For 9 aluminium-doped crystals, the maximum atomic spin moment and maximum gap near the Fermi level were calculated with HSE06 in VASP and are given in the table. The geometries used here come from an earlier relaxation with r2SCAN.

| crystal | crystal structure | defect | max. spin moment of an atom (μB) | max. gap near the Fermi level (eV) |
|---|---|---|---|---|
| PbO2 | Pbcn | Al-doped, cell of 24 atoms | 0.45 | 0.65 |
| Y2ZnNiO6 | R-3 | Al-doped, cell of 40 atoms | 0.51 | 0.88 |
| MnGa2Se4 | I-4 | Al-doped, cell of 35 atoms | 4.44 | 2.09 |
| Si3Sn3N8 | C2 | Al-doped, cell of 28 atoms | 0.15 | 2.20 |
| SnS2 | I-42d | Al-doped, cell of 30 atoms | 0.12 | 2.70 |
| LiTaO3 | R3c | Al-doped, cell of 40 atoms | 0.53 | 2.77 |
| SrSnO3 | Pnma | Al-doped, cell of 40 atoms | 0.22 | 3.00 |
| Mg2SiSnO6 | R3 | Al-doped, cell of 70 atoms | 0.09 | 5.02 |
| La2MgGeO6 | R-3 | Al-doped, cell of 40 atoms | 0.07 | 5.78 |

The values of maximum gap near the Fermi level span from 5.78 eV for Al-doped La2MgGeO6 down to 0.65 eV for Al-doped PbO2. The maximum gap near the Fermi level tends to fall as the maximum atomic spin moment rises across the table. Al-doped MnGa2Se4 and Al-doped PbO2 are one exception to this tendency: Al-doped MnGa2Se4 has the larger maximum atomic spin moment (4.44 μB against 0.45 μB), yet its maximum gap near the Fermi level is larger (2.09 eV against 0.65 eV).